## Crystals that contain germanium: formation energy, volume per atom and net spin moment per atom outside the frozen 4f shells

The table lists the formation energy, volume per atom and net spin moment per atom outside the frozen 4f shells of 9 crystals that contain germanium. All values were calculated with PBE in VASP.

```
crystal      structure  formation energy (eV/atom)  volume per atom (Å³)  net moment per atom, without frozen 4f (μB)
Pr4GaNi2Ge4       C2/m                      -0.723                  21.7                                        0.000
Tb3V2Ge3          Cmcm                      -0.565                  20.9                                        0.151
Er2NiSiGe         C2/m                      -0.811                  18.9                                        0.002
Dy4Ni3Ge7P        Pmm2                      -0.714                  18.4                                        0.000
HoFeGe            Pnma                      -0.511                  17.9                                        0.000
Tm2ZrV3Ge6        Immm                      -0.566                  17.7                                        0.118
ErCo6Ge2Sn4     P6/mmm                      -0.245                  15.4                                        0.000
TbFe6Ge6          Cmcm                      -0.275                  14.2                                        0.884
ErFe9Ge2      I4_1/amd                      -0.119                  13.3                                        1.551
```

Of all entries, Pr4GaNi2Ge4 shows the largest volume per atom (21.7 Å³). The smallest volume per atom belongs to ErFe9Ge2 (13.3 Å³). In this table, the volume per atom tends to be smaller where the formation energy is higher.

Compare Tb3V2Ge3 with Dy4Ni3Ge7P. The formation energy of Tb3V2Ge3 is higher, at -0.565 eV/atom versus -0.714 eV/atom. Its volume per atom, at 20.9 Å³ versus 18.4 Å³, is larger all the same. The mean volume per atom is 15.1 Å³ for the 3 crystals that contain iron. It is 18.8 Å³ for the remaining ones.